Calculated values of maximum atomic spin moment and density for 11 crystals that contain palladium follow. Method: r2SCAN. Program: VASP.

```
crystal             max. spin moment of an atom (μB)  density (g/cm³)
Co3Pd2Pt2 (I4/mmm)                               2.1            13.80
CoNi12PdPt2 (Fmm2)                               2.1            11.32
Fe3NiPdPt (P4mm)                                 3.3            11.05
Ni4Pd (C2/m)                                     0.8             9.82
LaNiPd4 (Cmmm)                                   0.8             9.78
CoPd3Ge2 (Amm2)                                  2.0             9.69
V3Pd3Pt2Ge2 (P3m1)                               2.4             9.62
MnGaPd2 (Heusler)                                4.1             9.57
Fe4Co3Pd (Cmmm)                                  3.1             8.71
GdPd2P2 (I4/mmm)                                 6.8             8.63
Al2Ni5Pd (I4/mmm)                                0.4             8.10
```

The maximum atomic spin moment ranges from 0.4 μB for Al2Ni5Pd to 6.8 μB for GdPd2P2. Knowing the maximum atomic spin moment says little here about the density. The 5 crystals that contain nickel have a mean maximum atomic spin moment of 1.5 μB, the others one of 3.4 μB.